## Calculated mean nearest-neighbour distance and density of crystals of two elements

Calculations with optPBE-vdW in VASP provided the mean nearest-neighbour distance and density of the 11 crystals of two elements listed here. The column with the mean atomic mass follows from the formula alone.

| crystal | mean nearest-neighbour distance (Å) | mean atomic mass (u) | density (g/cm³) |
|---|---|---|---|
| WTe2 (P6_3/mmc) | 2.757 | 146 | 9.0 |
| CoGe (P2_13) | 2.380 | 66 | 8.7 |
| HfSe2 (CdI2 type) | 2.696 | 112 | 7.1 |
| ZrTi (P-6m2) | 2.952 | 70 | 5.7 |
| ZrTi (P-3m1) | 2.941 | 70 | 5.7 |
| ZrO2 (C2/m) | 2.020 | 41 | 4.5 |
| SnI3 (R-3) | 2.739 | 125 | 4.1 |
| ZnS (wurtzite) | 2.367 | 49 | 4.0 |
| SiI3 (R-3) | 2.449 | 102 | 3.9 |
| BN (wurtzite) | 1.571 | 12 | 3.4 |
| CO (rock salt) | 2.006 | 14 | 2.9 |

In general, the mean atomic mass is higher where the mean nearest-neighbour distance is larger. ZrTi (P-6m2) and SnI3 run against this tendency. The mean nearest-neighbour distance is 2.952 Å for ZrTi (P-6m2) and 2.739 Å for SnI3, but the mean atomic mass of ZrTi (P-6m2), 70 u, is lower than that of SnI3, 125 u. Of the crystals listed, ZrTi (P-6m2) has the largest mean nearest-neighbour distance (2.952 Å) and BN the smallest (1.571 Å).